## Crystals that contain oxygen compared by band gap and mean nearest-neighbour distance

The table below gathers 16 crystals that contain oxygen and gives their band gap and mean nearest-neighbour distance, all calculated with PBEsol in the unnamed code.

| crystal | band gap (eV) | mean nearest-neighbour distance (Å) |
|---|---|---|
| Na2Cu2WO6 (C2/m) | 0.67 | 2.00 |
| BaSrZr2O6 (Cmmm) | 3.15 | 2.21 |
| Y2CN2O2 (P-3m1) | 3.91 | 1.79 |
| SiGeSn2O8 (Immm) | 1.45 | 1.86 |
| W18O49 (P2/m) | 0.00 | 1.89 |
| Na2SnO3 (C2/c) | 2.68 | 2.18 |
| CdHg3O4 (Pm-3m) | 0.00 | 2.40 |
| Sr2HfRuO6 (I4/m) | 0.00 | 2.11 |
| BaSrOsO4 (I4mm) | 0.00 | 2.15 |
| La5ScO9 (Cm) | 3.71 | 2.25 |
| Y6O (P-31m) | 0.00 | 2.41 |
| Mg4VO5 (I4/m) | 0.36 | 2.10 |
| CsSeO4 (I4_1/amd) | 0.00 | 1.90 |
| SiGeSn2O8 (C2/m) | 1.60 | 1.88 |
| Mg2V2O7 (C2/m) | 2.49 | 1.78 |
| SrCaTiPtO6 (I-4) | 0.98 | 2.05 |

In this set of crystals, the mean nearest-neighbour distance does not appear to depend in any clear way on the band gap.